**Crystals that contain copper: maximum atomic spin moments**

The maximum atomic spin moments shown for the following 9 crystals that contain copper were obtained by calculation, with r2SCAN+rVV10 as the method and the unnamed code as the code. These calculations start from structures that had already been relaxed with PBEsol. Mean atomic masses are derived from the formulas and are not outputs of the calculations.

| crystal | structure | mean atomic mass (u) | max. spin moment of an atom (μB) |
|---|---|---|---|
| Mn2CuIr | C2/m | 91.4 | 3.4 |
| Nb2Co2CuAg | Pmma | 79.2 | 1.7 |
| Co3Cu3Sn2 | R3m | 75.6 | 1.9 |
| FeCu3 | P4/mmm | 61.6 | 3.1 |
| Co6Cu | R-3m | 59.6 | 1.9 |
| Ni2Cu2N | P4/mmm | 51.7 | 0.5 |
| Na2Cu2WO6 | C2/m | 41.2 | 0.6 |
| Na2Cu2TeO6 | C2/m | 36.1 | 0.7 |
| VCuAsO6 | Cc | 31.7 | 0.7 |

On the whole, the maximum atomic spin moment and the mean atomic mass rise together: a larger maximum atomic spin moment mostly goes with a higher mean atomic mass. One exception is VCuAsO6. Its maximum atomic spin moment of 0.7 μB is larger than the 0.5 μB of Ni2Cu2N, but its mean atomic mass, 31.7 u, is lower than that of Ni2Cu2N, 51.7 u. Of the crystals listed, 3 contain oxygen. Their mean maximum atomic spin moment is 0.7 μB, compared with 2.1 μB for the others. The largest maximum atomic spin moment in the table belongs to Mn2CuIr, at 3.4 μB, and the smallest to Ni2Cu2N, at 0.5 μB.